## Computed densities of states near the Fermi level of crystals of space group Pm

This file holds densities of states near the Fermi level for 6 crystals of space group Pm. The values come from AM05 calculations run in VASP. The crystal structures were relaxed with r2SCAN before these calculations. The mean atomic mass is not a calculated result. It follows from the formula.

| crystal | mean atomic mass (u) | DOS within 0.2 eV of the Fermi level (states/eV per atom) |
|---|---|---|
| Si7C | 26.1 | 0.08 |
| Si5C3 | 22.1 | 0.13 |
| Cu5PdSn2 | 82.7 | 0.31 |
| Co2Ni2SiGe3 | 60.2 | 0.36 |
| Ni2Pd2SiGe3 | 72.0 | 0.36 |
| Ni2Pt2SiGe3 | 94.2 | 0.37 |

Sorting by mean atomic mass roughly sorts by density of states near the Fermi level too. Crystals with a higher mean atomic mass mostly have a higher density of states near the Fermi level. Cu5PdSn2 is an exception. Its mean atomic mass is higher than that of Co2Ni2SiGe3 (82.7 u against 60.2 u). Yet its density of states near the Fermi level is lower: 0.31 states/eV per atom against 0.36 states/eV per atom. Mean density of states near the Fermi level: 0.36 states/eV per atom for the 3 crystals that contain germanium, 0.17 states/eV per atom for the others. The highest density of states near the Fermi level belongs to Ni2Pt2SiGe3 (0.37 states/eV per atom). The lowest density of states near the Fermi level belongs to Si7C (0.08 states/eV per atom).